Listed below are 10 crystals of space group Cmm2 with their effective hole mass, formation energy and band gap, as computed with PBEsol in VASP.

```
crystal     hole mass (mₑ)  formation energy (eV/atom)  band gap (eV)
AlIn3As2P2             0.1                     -0.2612           0.62
NbCu3Se2S2             0.6                     -0.5638           1.42
Mg5Cd3S8               0.6                     -1.1146           2.23
Sc5Al3N8               0.4                     -1.7333           0.49
V2MoO8                 1.9                     -2.2001           0.70
Nb2MoO8                2.3                     -2.4800           1.29
Ta2MoO8                2.4                     -2.5737           1.26
Ti2SiSnO8              1.7                     -2.6471           1.62
Zr2SiSnO8              2.0                     -2.7906           2.79
Hf2SiSnO8              1.9                     -2.8654           2.87
```

The effective hole mass tends to fall as the formation energy rises across the table. Ta2MoO8 departs from this tendency: its formation energy is higher than that of Hf2SiSnO8 (-2.5737 eV/atom against -2.8654 eV/atom), yet its effective hole mass is larger (2.4 mₑ against 1.9 mₑ).